## Computed density and volume per atom of elemental crystals

This table gives calculated values of the density and volume per atom for 11 elemental crystals. All values come from PBEsol calculations run in VASP.

| crystal | structure | density (g/cm³) | volume per atom (Å³) |
|---|---|---|---|
| K | P6_3/mmc | 0.9 | 71.3 |
| Sr | Cmce | 2.8 | 52.2 |
| Ba | Cmmm | 2.8 | 81.3 |
| Ba | P4/mmm | 4.0 | 57.4 |
| Ga | diamond | 4.9 | 23.9 |
| Se | I4_1/amd | 6.1 | 21.6 |
| Sb | I4/mcm | 6.2 | 32.5 |
| V | Pm-3n | 6.4 | 13.2 |
| Nb | fcc | 8.5 | 18.1 |
| Tl | Cmcm | 11.8 | 28.8 |
| Pt | bcc | 21.3 | 15.2 |

The volume per atom ranges from 13.2 Å³ for V to 81.3 Å³ for Ba (Cmmm). If you compare the volume per atom and the density column, you will see that a larger volume per atom mostly goes with a lower density. Not every pair fits. Take Sb (volume per atom 32.5 Å³, density 6.2 g/cm³) and Ga (volume per atom 23.9 Å³, density 4.9 g/cm³): Sb has the larger volume per atom, yet its density is higher. Density is the mean atomic mass divided by the volume per atom. For Sb the mean atomic mass is 121.8 u, compared with 69.7 u for Ga, and this heavier mass outweighs the larger volume per atom. That is why Sb is the denser of the two.